### Entropy at 298 K and bulk modulus of crystals of three elements

Below are calculated entropy at 298 K and bulk modulus for 13 crystals of three elements. Method: PET-OMAD-S, program: UPET.

```
crystal,entropy at 298 K (J/(K·mol of atoms)),bulk modulus (GPa)
TiRhSb (half-Heusler),31,135.2
Zn2SO (P-4m2),27,101.4
Al2NiMo (Heusler),28,160.7
BeAlNi2 (Heusler),23,168.4
La4P3S (Pm-3m),36,79.6
Sc3SnB (Pm-3m),28,84.0
GeSiC2 (P-4m2),12,195.3
Sc4As3P (Pm-3m),28,92.9
Ga3AlAs4 (R3m),32,64.6
La4SbP3 (Pm-3m),43,75.9
ZrAlNi2 (Heusler),34,151.5
Ti3NbC4 (Pm-3m),14,250.4
NbRuSb (half-Heusler),32,167.2
```

Of all the crystals here, Ga3AlAs4 has the lowest bulk modulus, 64.6 GPa, and Ti3NbC4 the highest, 250.4 GPa. Bulk modulus and entropy at 298 K tend to move in opposite directions here. The crystals with a higher bulk modulus mostly show a lower entropy at 298 K. ZrAlNi2 and Sc3SnB go against this. ZrAlNi2 has the higher bulk modulus of the two (151.5 GPa against 84.0 GPa), yet its entropy at 298 K is higher: 34 J/(K·mol of atoms) against 28 J/(K·mol of atoms). NbRuSb and Zn2SO are another exception: NbRuSb has the higher bulk modulus (167.2 GPa against 101.4 GPa), yet its entropy at 298 K is higher (32 J/(K·mol of atoms) against 27 J/(K·mol of atoms)). Mean bulk modulus: 82.8 GPa for the 3 crystals that contain phosphorus, 147.9 GPa for all others.